A table of density and mean nearest-neighbour distance for crystals of two elements

We calculated the density and mean nearest-neighbour distance of 17 crystals of two elements with PET-MAD-S 1.6 in UPET, and the results are listed below. The mean atomic mass is included for reference and follows from the formula alone.

| crystal | density (g/cm³) | mean nearest-neighbour distance (Å) | mean atomic mass (u) |
|---|---|---|---|
| CaGa5 (F-43m) | 5.46 | 2.91 | 64.8 |
| Zr5Sb4 (P6_3/mcm) | 7.78 | 2.92 | 104.8 |
| Si4C (I-4m2) | 2.64 | 2.12 | 24.9 |
| LaP (rock salt) | 5.16 | 3.01 | 84.9 |
| Ta2N (I4_1/amd) | 15.57 | 2.13 | 125.3 |
| NbCu (P4/nmm) | 8.55 | 2.65 | 78.2 |
| NaSi (CsCl type) | 2.08 | 2.98 | 25.5 |
| SnF2 (P2_12_12_1) | 4.81 | 2.09 | 52.2 |
| Nb3Mo4 (C2/m) | 9.42 | 2.75 | 94.6 |
| AuPt3 (Cu3Au type) | 20.50 | 2.82 | 195.6 |
| CoSi (P2_13) | 6.89 | 2.28 | 43.5 |
| CsAu (CsCl type) | 7.11 | 3.68 | 164.9 |
| GeO2 (I4_1/amd) | 5.61 | 1.86 | 34.9 |
| Ti3In (P6_3/mmc) | 5.97 | 2.94 | 64.6 |
| Ni3Sn2 (Pnma) | 9.25 | 2.51 | 82.7 |
| Si9C (R3m) | 2.42 | 2.21 | 26.5 |
| SrAg5 (P6/mmm) | 8.04 | 2.91 | 104.5 |

As a rule of thumb, the mean atomic mass tends to be higher where the density is higher. There are exceptions. Not every crystal fits, though. Nb3Mo4 has a higher density than CsAu (9.42 g/cm³ against 7.11 g/cm³), yet a lower mean atomic mass (94.6 u against 164.9 u). Although the atoms of CsAu are heavier than those of Nb3Mo4, CsAu is the less dense of the two. This is because each atom occupies more space, 38.5 Å³ compared with 16.7 Å³. Density is mean atomic mass over volume per atom, so the volume wins out here. On average, the density is 3.51 g/cm³ for the 4 crystals that contain silicon and 8.71 g/cm³ for the rest. The density ranges from 2.08 g/cm³ for NaSi up to 20.50 g/cm³ for AuPt3.